# Calculated elastic constant C33 and Young's modulus for crystals that contain platinum

Take 9 crystals that contain platinum. Their elastic constant C33 and Young's modulus were worked out with PET-OMAD-S in UPET, and that is what the table shows. We didn't calculate the mean atomic mass. You can read it off the chemical formula.

```
crystal     structure  mean atomic mass (u)  C33 (GPa)  Young's modulus (GPa)
K2PtCl4        P4/mmm                 59.30         25                     22
PtSn3S8          R-3m                 67.31         87                     59
Al2Pt4P3I3       P3m1                108.99         90                     60
MgHgPtSi       P6_3mc                112.02        141                    113
Tl2Pt4P3I3       P3m1                138.56         50                     53
PdPtSnBi        P-6m2                157.30        181                     87
Ta2PtRu        I4/mmm                164.51        409                    230
Pt6GeSb          I4mm                170.61        217                     99
TaPt           P4/mmm                188.01        410                    310
```

- If you run down the column, TaPt has the highest elastic constant C33 at 410 GPa, and K2PtCl4 has the lowest at 25 GPa.
- The elastic constant C33 and the Young's modulus go the same way on the whole, in that the higher the one, the higher the other, as a rule rather than without fail.
- The tendency does not hold for every pair. PdPtSnBi has the higher elastic constant C33 (181 GPa against 141 GPa for MgHgPtSi), yet its Young's modulus of 87 GPa is lower than that of MgHgPtSi, at 113 GPa.